This table holds calculated lattice parameter a and maximum atomic spin moment for 7 crystals of space group R-3c that contain silver. The method is PBE+U, and the program is VASP.

| crystal | a (Å) | max. spin moment of an atom (μB) |
|---|---|---|
| Mn3AgO4 | 7.41 | 4.4 |
| GdAl7Ag3 | 8.17 | 6.9 |
| GdAlGa6Ag3 | 8.30 | 6.9 |
| NbMn3AgO6 | 9.22 | 4.6 |
| VCd3AgO6 | 9.32 | 0.0 |
| Sr3VAgO6 | 9.61 | 0.0 |
| Ba3VAgO6 | 10.09 | 0.0 |

Lattice parameter a ranges from 7.41 Å for Mn3AgO4 to 10.09 Å for Ba3VAgO6. By and large, the crystals with the larger lattice parameter a are those with the smaller maximum atomic spin moment. Against this tendency, the lattice parameter a of GdAlGa6Ag3 exceeds that of Mn3AgO4 (8.30 Å against 7.41 Å), while its maximum atomic spin moment is larger: 6.9 μB against 4.4 μB. The 3 crystals that contain vanadium have a mean lattice parameter a of 9.67 Å. The others average 8.28 Å.